# Elemental crystals: bulk modulus and volume per atom

Calculations with PBE+rVV10L in VASP gave the bulk modulus and volume per atom of 14 elemental crystals, which are collected in the table.

| crystal | structure | bulk modulus (GPa) | volume per atom (Å³) |
|---|---|---|---|
| Se | P3_221 | 21.2 | 25.9 |
| Au | fcc | 151.7 | 17.7 |
| Ru | fcc | 319.5 | 13.7 |
| Cu | fcc | 147.4 | 11.8 |
| Fe | fcc | 216.9 | 10.4 |
| Pt | fcc | 261.9 | 15.5 |
| As | Pm-3m | 83.7 | 20.1 |
| Ni | fcc | 205.9 | 10.7 |
| Co | fcc | 220.7 | 10.8 |
| Al | fcc | 80.7 | 16.4 |
| Ta | bcc | 200.6 | 18.1 |
| Te | P3_221 | 30.3 | 33.5 |
| Bi | Pm-3m | 49.7 | 34.5 |
| Ag | fcc | 101.8 | 17.4 |

In general, the bulk modulus is lower where the volume per atom is larger. An exception is found in Ru and Fe: the volume per atom of Ru is larger (13.7 Å³ against 10.4 Å³), but its bulk modulus of 319.5 GPa is higher than the 216.9 GPa of Fe. A further exception concerns Pt and Ni. Pt has the larger volume per atom of the two (15.5 Å³ against 10.7 Å³), yet its bulk modulus is higher than that of Ni (261.9 GPa against 205.9 GPa). The largest volume per atom in the table is that of Bi, at 34.5 Å³, and the smallest is that of Fe, at 10.4 Å³.